## Calculated band gaps for crystals that contain oxygen

The table lists band gaps for 9 crystals that contain oxygen, calculated with RPBE in VASP 6.6.1. Structures were relaxed beforehand with LDA. Unlike the other columns, the mean atomic mass is taken from the formula.

| crystal | band gap (eV) | mean atomic mass (u) |
|---|---|---|
| VWO5 (I4mm) | 0.000 | 45.0 |
| Sc2AlGaO6 (P-6m2) | 3.553 | 28.3 |
| SrTiSnPbO6 (Pmm2) | 2.875 | 55.7 |
| GeO2 (rutile) | 1.966 | 34.9 |
| ZrWO5 (I4mm) | 1.526 | 50.7 |
| RbW2O6 (Fd-3m) | 0.000 | 61.0 |
| La2AlRuO6 (P4/mmm) | 0.000 | 50.2 |
| TaVO5 (Pm) | 0.873 | 44.6 |
| Ba2TiSnO6 (P4mm) | 2.894 | 53.7 |

These entries show no clear dependence of the band gap on the mean atomic mass. Although ZrWO5 and La2AlRuO6 have almost equal mean atomic mass (50.7 u, 50.2 u), the band gap is 1.526 eV for ZrWO5 and 0.000 eV for La2AlRuO6. As is usual for RPBE, the calculated band gaps fall short of measured ones.